## Computed density of states near the Fermi level, distance to the site's neighbours and substitution energy for point defects in crystals that contain rhenium

This table brings together 11 point defects in crystals that contain rhenium and reports their density of states near the Fermi level, distance to the site's neighbours and substitution energy, which we compute with r2SCAN in the unnamed code.

| crystal | crystal structure | defect | DOS within 0.4 eV of the Fermi level (states/eV per atom) | mean distance to neighbours (Å) | substitution energy (eV) |
|---|---|---|---|---|---|
| ReO3 | P6_322 | Nb-doped, +1.5% biaxial strain in the (0001) plane, cell of 24 atoms | 0.25 | 1.98 | −3.4 |
| ReMoO6 | P4mm | Ta-doped, cell of 32 atoms | 0.15 | 1.98 | −2.8 |
| Re3MoO12 | P4/mmm | F-doped, cell of 32 atoms | 0.22 | 1.98 | −1.1 |
| TaRe | Cmmm | Hf-doped, cell of 32 atoms | 0.46 | 2.79 | 0.2 |
| ThReB4 | Cmmm | W-doped, cell of 24 atoms | 0.28 | 2.44 | 0.3 |
| TiReSi | P-62m | Mo-doped, cell of 27 atoms | 0.32 | 2.49 | 0.6 |
| Re3SnTe4S4 | R3m | P-doped, cell of 48 atoms | 0.40 | 2.38 | 0.7 |
| NbReSi | P-62m | As-doped, cell of 27 atoms | 0.44 | 2.58 | 1.2 |
| ReMoTe2S2 | Imm2 | As-doped, cell of 24 atoms | 0.44 | 2.48 | 1.5 |
| Re3MoTe4S4 | R3m | Bi-doped, cell of 48 atoms | 0.28 | 2.78 | 3.4 |
| ReB2 | P6_3/mmc | Se-doped, cell of 24 atoms | 0.15 | 2.09 | 5.2 |

A larger distance to the site's neighbours usually goes with a higher density of states near the Fermi level, although the trend is not strict. Compare Bi-doped Re3MoTe4S4 with As-doped ReMoTe2S2: the distance to the site's neighbours of Bi-doped Re3MoTe4S4, 2.78 Å, exceeds that of As-doped ReMoTe2S2, 2.48 Å, yet the density of states near the Fermi level of Bi-doped Re3MoTe4S4, 0.28 states/eV per atom, is lower than the 0.44 states/eV per atom of As-doped ReMoTe2S2. Averaged over the 3 crystals that contain oxygen, the distance to the site's neighbours comes to 1.98 Å, compared with 2.50 Å for the rest. For Hf-doped TaRe the distance to the site's neighbours is 2.79 Å and for Bi-doped Re3MoTe4S4 it is 2.78 Å, almost the same, but the density of states near the Fermi level reaches 0.46 states/eV per atom and 0.28 states/eV per atom respectively.